Band gap and effective electron mass of crystals of four elements

Calculated values of band gap and effective electron mass are given for 12 crystals of four elements. The calculations used SCAN in GPAW. The crystal structures had been relaxed beforehand with PBE. The mean atomic mass is fixed by the formula and does not depend on the calculations.

| crystal | structure | band gap (eV) | electron mass (mₑ) | mean atomic mass (u) |
|---|---|---|---|---|
| Al2Ga4Sb3P3 | Cm | 0.3 | 0.092 | 65.9 |
| Ga10SbAsP8 | Pm | 0.6 | 0.102 | 57.1 |
| ZnIn4HgS8 | F-43m | 1.1 | 0.103 | 70.1 |
| Al2Ga4As3P3 | Cm | 1.3 | 0.109 | 54.2 |
| MgZn2CdSe4 | P-42m | 1.7 | 0.135 | 72.9 |
| BeCd3Se2S2 | P3m1 | 1.4 | 0.156 | 71.0 |
| Cd3SnSe2S2 | P3m1 | 1.1 | 0.241 | 84.8 |
| Sc2GaInO6 | R3 | 3.6 | 0.425 | 37.0 |
| AgHgAsS3 | Cc | 1.4 | 0.538 | 79.9 |
| Li2NbBiO6 | R-3 | 1.6 | 0.656 | 41.2 |
| Sr2ZrTiO6 | Fm-3m | 2.9 | 0.664 | 41.0 |
| SrAgAsS3 | Cc | 2.2 | 0.718 | 61.1 |

- The effective electron mass and the band gap broadly move together: crystals with a larger effective electron mass generally have a larger band gap.
- Compare AgHgAsS3 with MgZn2CdSe4: the effective electron mass is 0.538 mₑ against 0.135 mₑ, so larger for AgHgAsS3, while the band gap of AgHgAsS3 is smaller, 1.4 eV against 1.7 eV.
- Li2NbBiO6 and Sc2GaInO6 also run against the tendency. The effective electron mass of Li2NbBiO6 is larger (0.656 mₑ versus 0.425 mₑ), but its band gap is smaller than that of Sc2GaInO6 (1.6 eV versus 3.6 eV).
- The largest effective electron mass belongs to SrAgAsS3 and the smallest effective electron mass to Al2Ga4Sb3P3.